Table 1 lists the elastic constant C33, elastic constant C12 and formation energy of 12 crystals of three elements. I calculated all values with PBE in VASP.

| crystal | structure | C33 (GPa) | C12 (GPa) | formation energy (eV/atom) |
|---|---|---|---|---|
| Cd5TeSe4 | I-4m2 | 54 | 25 | -0.5822 |
| Al3BiSb2 | I-4m2 | 70 | 18 | -0.0800 |
| AlGa3Sb4 | P-4m2 | 72 | 17 | -0.1582 |
| ScAlAs2 | P3m1 | 92 | 42 | -0.6250 |
| LiPbN | P4_2/mmc | 109 | 29 | 0.2082 |
| TaNbSe8 | P422 | 125 | 23 | -0.5209 |
| Mg4ZnS5 | I4/m | 138 | 45 | -1.2379 |
| GaBO3 | R-3c | 252 | 147 | -2.1120 |
| LuInN2 | P4/mmm | 297 | 67 | -0.7706 |
| Al2InN3 | P3m1 | 366 | 97 | -0.7848 |
| ScAlN2 | P4/mmm | 369 | 51 | -1.3855 |
| HfSiN2 | P4/mmm | 370 | 145 | -0.5580 |

Crystals with a higher elastic constant C12 tend to have a higher elastic constant C33 as well, although the trend is not strict. This does not hold for GaBO3 and ScAlN2. Although GaBO3 has the higher elastic constant C12 (147 GPa against 51 GPa), its elastic constant C33 (252 GPa) is lower than that of ScAlN2 (369 GPa). I find the highest elastic constant C12 for GaBO3 (147 GPa) and the lowest elastic constant C12 for AlGa3Sb4 (17 GPa).